Here 9 films with (001) faces are set side by side by their surface energy and maximum atomic spin moment. Every value was computed with PBEsol using VASP 6.6.1.

| crystal | crystal structure | film | surface energy (J/m²) | max. spin moment of an atom (μB) |
|---|---|---|---|---|
| Co4Ni(001) | C2/m | 10.5 Å | 3.10 | 1.8 |
| FeCo(001) | Cmme | 7.9 Å | 2.87 | 2.6 |
| Co(001) | Fd-3m | 7.5 Å | 2.79 | 1.8 |
| MnCoSi(001) | Pnma | 13.6 Å | 2.68 | 3.4 |
| YCrO3(001) | Pnma | 5.2 Å | 1.60 | 2.7 |
| HoN(001) | rock salt | 4.8 Å | 1.08 | 3.8 |
| GdNbO4(001) | I4_1/a | 11.0 Å | 0.87 | 6.8 |
| Sr2CrO4(001) | I4/mmm | 12.6 Å | 0.65 | 1.8 |
| Rb2CuBr2Cl2(001) | Cmce | 10.7 Å | 0.13 | 0.5 |

In this set of crystals, the maximum atomic spin moment does not appear to depend in any clear way on the surface energy. Rb2CuBr2Cl2(001) has the lowest surface energy in the table (0.13 J/m²), and Co4Ni(001) the highest (3.10 J/m²).